13 point defects in crystals that contain sulfur. Columns: change in volume per atom and distance to the site's neighbours. Values calculated with PET-OMat-S, run in UPET.

| crystal | crystal structure | defect | change in volume (%) | mean distance to neighbours (Å) |
|---|---|---|---|---|
| Hf2S | Cmcm | Br-doped, −0.75% biaxial strain in the (11-20) plane, cell of 24 atoms | 0.50 | 2.719 |
| HgS | P6_3mc | 16.7% Ga | −1.99 | 2.476 |
| Cd5HgSeS5 | P31m | 6.67% As | 1.02 | 2.577 |
| Zn3HgS4 | P-4m2 | Cu-doped, +1.2% biaxial strain in the (001) plane, cell of 32 atoms | −2.03 | 2.319 |
| Cu3SbS4 | I-42m | Si-doped, cell of 32 atoms | −2.85 | 2.180 |
| TiMoCS | P-6m2 | 25% P | −0.30 | 2.550 |
| HfSnS4 | Imma | Sb-doped, cell of 24 atoms | 0.62 | 2.630 |
| Mg2SeS | C2/m | Br-doped, −2.4% biaxial strain in the (11-20) plane, cell of 36 atoms | 1.13 | 2.803 |
| Cr2S3 | R-3 | As-doped, cell of 30 atoms | −0.09 | 2.478 |
| FeCu2GeS4 | I-42m | In-doped, cell of 32 atoms | 2.44 | 2.509 |
| Na5AuSO2 | P4/mmm | Pb-doped, cell of 36 atoms | 0.50 | 2.220 |
| Bi4SeS | P-3m1 | I-doped, cell of 36 atoms | 3.03 | 3.328 |
| Cd3TeS2 | P3m1 | As-doped, −3% biaxial strain in the (0001) plane, cell of 24 atoms | −0.72 | 2.600 |

Of all entries, I-doped Bi4SeS has the largest distance to the site's neighbours and Si-doped Cu3SbS4 the smallest (3.328 Å and 2.180 Å). In most rows a larger distance to the site's neighbours goes with a larger change in volume per atom. Br-doped Hf2S vs In-doped FeCu2GeS4: the distance to the site's neighbours of Br-doped Hf2S is larger (2.719 Å vs 2.509 Å), its change in volume per atom smaller (0.50 % vs 2.44 %). Contrary to the trend. Crystals that contain selenium: 3, mean distance to the site's neighbours 2.903 Å. All others: mean 2.468 Å.